This memo covers 9 films that contain cobalt. Their surface energy and net spin moment per atom were calculated with SIESTA using PBEsol, and the results are tabulated below.

```
crystal         crystal structure   film  surface energy (J/m²)  net moment per atom (μB)
Fe2Co(100)                   Fmmm  5.6 Å                   3.19                       2.4
FeCo(110)               CsCl type  9.9 Å                   2.94                       2.2
CoRh(11-20)                  R-3m  6.5 Å                   2.88                       1.2
CoPd(11-20)               WC type  5.3 Å                   2.34                       1.1
CoCu2(001)                 I4/mmm  5.5 Å                   2.23                       0.5
ZrCo2Sn(110)              Heusler  6.6 Å                   1.95                       0.0
CoCuAg2(100)                 Ama2  8.6 Å                   1.48                       0.4
LaCoCuGe2(100)              I-4m2  4.1 Å                   1.45                       0.0
CoAg(11-20)               WC type  9.3 Å                   1.42                       0.9
```

- On the whole, crystals with a higher surface energy also have a larger net spin moment per atom.
- ZrCo2Sn(110) and CoAg(11-20) are an exception: the surface energy of ZrCo2Sn(110) is higher (1.95 J/m² against 1.42 J/m²), but its net spin moment per atom of 0.0 μB is smaller than that of CoAg(11-20) (0.9 μB).
- Splitting the table, the 3 crystals that contain copper give a mean surface energy of 1.72 J/m² and the others 2.45 J/m².